Gathered in the table are 10 crystals of three elements, together with their maximum zone-centre phonon frequency without LO shift, Poisson's ratio and shear modulus as calculated with UPET 0.3.1 using PET-MAD-S 1.6. Mean atomic masses are included for reference and follow from the formulas rather than from any calculation.

```
crystal,structure,"max. phonon at Γ, no LO shift (cm⁻¹)",Poisson's ratio,shear modulus (GPa),mean atomic mass (u)
Zn3Cd4Te7,Imm2,185.4,0.32,16.8,110
Zn2TeSe,P3m1,206.9,0.29,25.8,84
CrW2O9,Cmmm,920.7,0.23,111.7,47
HgCdTe2,P3m1,141.9,0.34,13.8,142
Ga2BP3,P3m1,720.1,0.22,67.7,41
Ta5NbN3,Cm,589.7,0.30,110.3,116
K4CdSb2,R-3m,220.3,0.32,5.2,73
ScVH2,Pmmm,1482.1,0.31,46.4,24
ZrWN,Cm,620.5,0.31,108.2,96
V2SeS,Imm2,339.0,0.27,79.5,53
```

On the whole, the Poisson's ratio and the shear modulus move in opposite directions: where the Poisson's ratio is higher, the shear modulus is usually lower. One departure from the trend concerns Ta5NbN3 and Ga2BP3. Although the Poisson's ratio of Ta5NbN3 is higher, at 0.30 compared with 0.22, its shear modulus is higher, 110.3 GPa against 67.7 GPa. The 3 crystals that contain cadmium have a mean Poisson's ratio of 0.33, compared with 0.28 for the remainder.